Here we turn to 10 crystals of two elements, whose density of states near the Fermi level and Fermi velocity were calculated with r2SCAN. All calculations were made in VASP 6.6.1, and the table below sets out the results.

| crystal | DOS within 0.2 eV of the Fermi level (states/eV per atom) | mean Fermi velocity (×10⁵ m/s) |
|---|---|---|
| Zn3Au (Cu3Au type) | 0.232 | 13.986 |
| AlAg (Pmmn) | 0.208 | 9.974 |
| AgBi2 (P6/mmm) | 0.424 | 9.599 |
| HgS (NiAs type) | 0.179 | 4.095 |
| Ca3Al (Fm-3m) | 0.691 | 4.058 |
| PaC2 (I4/mmm) | 0.748 | 3.988 |
| V3Re (P4/mmm) | 1.071 | 3.917 |
| CuRh (Cmmm) | 1.198 | 3.656 |
| Ta2Ni (antifluorite) | 1.226 | 3.190 |
| TaNi3 (Fm-3m) | 1.082 | 2.694 |

As a broad tendency, the crystals with the higher density of states near the Fermi level are those with the lower Fermi velocity, but the tendency admits exceptions. Zn3Au is an exception: its density of states near the Fermi level is higher than that of HgS (0.232 states/eV per atom against 0.179 states/eV per atom), yet its Fermi velocity is higher, 13.986 ×10⁵ m/s against 4.095 ×10⁵ m/s. The density of states near the Fermi level spans a range from 0.179 states/eV per atom for HgS up to 1.226 states/eV per atom for Ta2Ni.